### Calculated elastic constant C12 and Poisson's ratio for crystals of space group Pm-3 that contain molybdenum

The table lists elastic constant C12 and Poisson's ratio for 6 crystals of space group Pm-3 that contain molybdenum. All values were calculated with MACE-MPA-0 in MACE.

\begin{tabular}{lrr}
\hline
crystal & C12 (GPa) & Poisson's ratio \\
\hline
AlGaMo6 & 178.55 & 0.329 \\
CoCuMo6 & 174.41 & 0.345 \\
CoPtMo6 & 192.98 & 0.370 \\
CuPtMo6 & 212.12 & 0.374 \\
Mo6SiAs & 207.86 & 0.377 \\
PtIrMo6 & 221.34 & 0.385 \\
\hline
\end{tabular}

The highest Poisson's ratio in the table is that of PtIrMo6, 0.385. The lowest is that of AlGaMo6, 0.329. As a rule, the elastic constant C12 is higher in crystals whose Poisson's ratio is higher. The tendency does not hold for every pair. For CoCuMo6, the Poisson's ratio is higher than for AlGaMo6 (0.345 and 0.329), but the elastic constant C12 is lower (174.41 GPa and 178.55 GPa).